## Calculated work function and density of states near the Fermi level of films with (110) faces

Here we collect 9 films with (110) faces and their work function and density of states near the Fermi level. Every value was calculated with PBEsol, using PySCF 2.15.1. The crystal structures had been relaxed with PBE before these calculations.

| crystal | crystal structure | film | work function (eV) | DOS within 0.2 eV of the Fermi level (states/eV per atom) |
|---|---|---|---|---|
| TiTa(110) | – | 9 Å, Ti at the surface | 3.896 | 1.688 |
| RuMo(110) | CsCl type | 6.6 Å | 4.957 | 1.564 |
| TaAlRu2(110) | P4/mmm | 4.4 Å | 4.895 | 0.916 |
| TaMo(110) | – | 9 Å, Mo at the surface | 4.665 | 0.952 |
| Ca(110) | fcc | 7.8 Å | 2.471 | 1.285 |
| Ta(110) | – | 9 Å, Ta at the surface | 5.085 | 1.322 |
| SmCd(110) | CsCl type | 5.5 Å | 2.826 | 3.047 |
| AlRu(110) | CsCl type | 10.6 Å | 4.938 | 0.974 |
| LaSb2(110) | Cmce | 6.7 Å | 3.916 | 0.398 |

In this table the work function and the density of states near the Fermi level do not seem to be related in any clear way. Looking at the 3 crystals that contain ruthenium, their work function averages 4.930 eV. The other crystals average 3.810 eV.